Density of states near the Fermi level, volume per atom and formation energy of crystals that contain ruthenium

VASP 6.6.1 calculations with PBE+D3(BJ) give the density of states near the Fermi level, volume per atom and formation energy listed here for 11 crystals that contain ruthenium. The mean atomic mass follows directly from the composition and was not calculated.

```
crystal,DOS within 0.2 eV of the Fermi level (states/eV per atom),mean atomic mass (u),volume per atom (Å³),formation energy (eV/atom)
Ni2Ru3Si3Ge2 (Cmmm),0.32,65.0,12.445,-0.471
NiRuCl6 (C2),0.54,46.6,21.702,-0.661
RuWO4 (P-6m2),0.63,58.2,11.648,-1.125
Ru2BrCl5 (Amm2),0.72,57.4,23.061,-0.615
Ru2Br5Cl (Amm2),0.73,79.6,25.389,-0.530
RuSbBr6 (P-31m),0.75,87.8,30.795,-0.607
Ru2I3Br3 (Amm2),0.77,102.8,28.592,-0.448
Ru2TeSe3 (P3m1),0.80,94.4,20.600,-0.099
AlPd4RuI2 (I4/mmm),0.84,100.9,19.637,-0.358
RuS2 (P6_3/mmc),0.92,55.1,17.118,-0.246
RuS2 (CdI2 type),1.18,55.1,16.123,-0.319
```

Where the formation energy is higher, the density of states near the Fermi level is usually higher too. Compare Ni2Ru3Si3Ge2 and Ru2BrCl5: the formation energy is higher for Ni2Ru3Si3Ge2 (−0.471 eV/atom, against −0.615 eV/atom), but the density of states near the Fermi level is lower (0.32 states/eV per atom, against 0.72 states/eV per atom).

A further exception: Ru2TeSe3 has a higher formation energy than RuS2 (CdI2 type), −0.099 eV/atom against −0.319 eV/atom, but its density of states near the Fermi level is lower, 0.80 states/eV per atom against 1.18 states/eV per atom. Of all crystals here, RuS2 (CdI2 type) has the highest density of states near the Fermi level and Ni2Ru3Si3Ge2 the lowest.